Calculated work function and density of states near the Fermi level in films with (001) faces

Here 7 films with (001) faces are listed with work function and density of states near the Fermi level. These values were calculated in Quantum ESPRESSO 7.5 with PBE+D3(BJ). The crystal structures had been relaxed beforehand with PBEsol.

```
crystal        crystal structure                     film  work function (eV)  DOS within 0.2 eV of the Fermi level (states/eV per atom)
Li2CuAg3(001)                  –  14 Å, Cu at the surface                 3.7                                                        0.3
Li2CdAg3(001)                  –  14 Å, Cd at the surface                 4.0                                                        0.4
Li2Ag3Au(001)                  –  14 Å, Au at the surface                 4.0                                                        0.3
LaC2(001)                 I4/mmm                   19.6 Å                 4.1                                                        0.3
InAs(001)              rock salt                    8.5 Å                 4.6                                                        0.6
AlAs(001)              rock salt                   15.8 Å                 4.7                                                        0.4
AuO2(001)               I4_1/amd                   11.8 Å                 6.4                                                        0.8
```

Crystals with a larger work function mostly have a higher density of states near the Fermi level as well. The rule has exceptions. The tendency fails for LaC2(001) and Li2CdAg3(001). The work function is 4.1 eV for LaC2(001) and 4.0 eV for Li2CdAg3(001). The density of states near the Fermi level is 0.3 states/eV per atom for LaC2(001) and 0.4 states/eV per atom for Li2CdAg3(001), so that of LaC2(001) is lower. In the table, 3 crystals contain lithium. Their mean work function is 3.9 eV, against 5.0 eV for the rest. Of the crystals in the table, AuO2(001) has the largest work function, at 6.4 eV. The smallest work function belongs to Li2CuAg3(001), at 3.7 eV.